Calculations with PET-OMAD-S in UPET 0.3.1 provided the mean nearest-neighbour distance, basal-plane thermal expansion coefficient at 300 K and entropy at 298 K of 7 crystals of space group P-3m1, which are listed in the table below.

```json
[
  {"crystal": "WMoC2", "mean nearest-neighbour distance (Å)": 2.1931, "basal-plane thermal expansion coefficient at 300 K (×10⁻⁶/K)": 6.7, "entropy at 298 K (J/(K·mol of atoms))": 17.11},
  {"crystal": "Bi2SO2", "mean nearest-neighbour distance (Å)": 2.4471, "basal-plane thermal expansion coefficient at 300 K (×10⁻⁶/K)": 19.2, "entropy at 298 K (J/(K·mol of atoms))": 32.90},
  {"crystal": "RhRu", "mean nearest-neighbour distance (Å)": 2.6167, "basal-plane thermal expansion coefficient at 300 K (×10⁻⁶/K)": 5.7, "entropy at 298 K (J/(K·mol of atoms))": 28.44},
  {"crystal": "Cd2SnS3", "mean nearest-neighbour distance (Å)": 2.7376, "basal-plane thermal expansion coefficient at 300 K (×10⁻⁶/K)": 12.3, "entropy at 298 K (J/(K·mol of atoms))": 39.94},
  {"crystal": "MgPb2S3", "mean nearest-neighbour distance (Å)": 2.7865, "basal-plane thermal expansion coefficient at 300 K (×10⁻⁶/K)": 46.2, "entropy at 298 K (J/(K·mol of atoms))": 38.36},
  {"crystal": "CdPb2S3", "mean nearest-neighbour distance (Å)": 2.8326, "basal-plane thermal expansion coefficient at 300 K (×10⁻⁶/K)": -1.5, "entropy at 298 K (J/(K·mol of atoms))": 43.41},
  {"crystal": "SnPb2Se3", "mean nearest-neighbour distance (Å)": 3.0125, "basal-plane thermal expansion coefficient at 300 K (×10⁻⁶/K)": 25.8, "entropy at 298 K (J/(K·mol of atoms))": 51.76}
]
```

The largest mean nearest-neighbour distance in the table belongs to SnPb2Se3 (3.0125 Å), the smallest to WMoC2 (2.1931 Å). The mean nearest-neighbour distance and the entropy at 298 K tend to rise together: where the mean nearest-neighbour distance is larger, the entropy at 298 K is mostly higher too. RhRu and Bi2SO2 run against this tendency. RhRu has the larger mean nearest-neighbour distance of the two (2.6167 Å and 2.4471 Å), while its entropy at 298 K is lower (28.44 J/(K·mol of atoms) and 32.90 J/(K·mol of atoms)).